Table of electron affinity, band gap and ionisation energy for sheets that contain bismuth

For each of 6 sheets that contain bismuth, the table gives electron affinity, band gap and ionisation energy. Values are results of PBE+rVV10L calculations carried out with VASP. The crystal structures had been relaxed with PBE+D3(BJ) before these calculations.

```
crystal                         form  electron affinity (eV)  band gap (eV)  ionisation energy (eV)
BiSbS3                      2 layers                    4.99          0.791                    5.78
Bi2TeSe2     turned 180°, Se over Bi                    4.78          0.748                    5.53
Bi2Se3                      3 layers                    5.16          0.370                    5.53
BiSbTe3                 single layer                    4.31          0.801                    5.11
BiSb3Te4Se2             single layer                    4.35          0.676                    5.02
BiSbTe2Se                   2 layers                    4.52          0.419                    4.94
```

A higher ionisation energy mostly goes with a larger electron affinity in this set. A counterexample is BiSbTe3 against BiSbTe2Se: its ionisation energy is higher (5.11 eV against 4.94 eV), but its electron affinity of 4.31 eV is smaller than the 4.52 eV of BiSbTe2Se. In this table the ionisation energy is highest for BiSbS3 and lowest for BiSbTe2Se, with values of 5.78 eV and 4.94 eV.